Here we look at 9 crystals that contain molybdenum. Their mean nearest-neighbour distance and onset of strong absorption were calculated with r2SCAN, using VASP 6.6.1, and are given in the table.

| crystal | structure | mean nearest-neighbour distance (Å) | onset of absorption above 10 per μm (eV) |
|---|---|---|---|
| Nb2MoO8 | Cmm2 | 1.842 | 2.93 |
| Ta2MoO8 | Cmm2 | 1.879 | 2.89 |
| V2MoO8 | Cmm2 | 1.729 | 2.62 |
| W3MoO12 | I4mm | 1.820 | 2.13 |
| MoSi2 | P6_222 | 2.556 | 1.33 |
| Mo3Si4Ge2 | C2 | 2.570 | 1.17 |
| MoSiGe | P3_212 | 2.601 | 1.12 |
| Mo3SiGe5 | C2 | 2.614 | 0.93 |
| Mn3MoO6 | R-3 | 1.971 | 0.60 |

Most of the time, the crystals whose mean nearest-neighbour distance is larger are the ones whose onset of strong absorption is lower. One case that goes against this is Nb2MoO8 compared with V2MoO8. With a mean nearest-neighbour distance of 1.842 Å against 1.729 Å, Nb2MoO8 has the larger mean nearest-neighbour distance, but its onset of strong absorption of 2.93 eV is higher than the 2.62 eV of V2MoO8. Ta2MoO8 and W3MoO12 also break the pattern: Ta2MoO8 has the larger mean nearest-neighbour distance (1.879 Å against 1.820 Å), yet its onset of strong absorption of 2.89 eV is higher than the 2.13 eV of W3MoO12.